### Table of maximum atomic spin moment and work function for films with (001) faces

Calculated maximum atomic spin moment and work function for 11 films with (001) faces. Method: LDA. Code: VASP. Structures were relaxed beforehand with a different method, PBE.

| crystal | crystal structure | film | max. spin moment of an atom (μB) | work function (eV) |
|---|---|---|---|---|
| MnFe2CoNi2(001) | P2/m | 6.1 Å | 3.03 | 5.06 |
| Ti3Al2Cu(001) | P2/m | 6.8 Å | 0.00 | 4.62 |
| MnGe(001) | P2_13 | 7.1 Å | 2.85 | 4.62 |
| FeNi(001) | – | 9 Å, Fe at the surface | 2.88 | 4.63 |
| FeB(001) | Pnma | 4.0 Å | 2.25 | 5.11 |
| Ni2Cu3Au(001) | – | 13 Å, Ni at the surface | 0.52 | 5.43 |
| SrMnPbO4(001) | – | 12 Å, Pb at the surface | 2.59 | 4.38 |
| FeGe(001) | P2_13 | 4.7 Å | 2.01 | 4.72 |
| Fe5Ni7Ru2(001) | – | 9 Å, Ru at the surface | 2.62 | 4.84 |
| Sr2MnO4(001) | – | 12 Å, Sr at the surface | 2.58 | 3.52 |
| Cr3Fe2B5(001) | – | 7 Å, Fe at the surface | 1.63 | 5.15 |

Work function and maximum atomic spin moment do not follow each other here in any clear way. Ti3Al2Cu(001) and FeNi(001) barely differ in work function (4.62 eV, 4.63 eV). In maximum atomic spin moment they are well apart (0.00 μB, 2.88 μB). Largest value of maximum atomic spin moment is for MnFe2CoNi2(001) (3.03 μB). Smallest is for Ti3Al2Cu(001) (0.00 μB).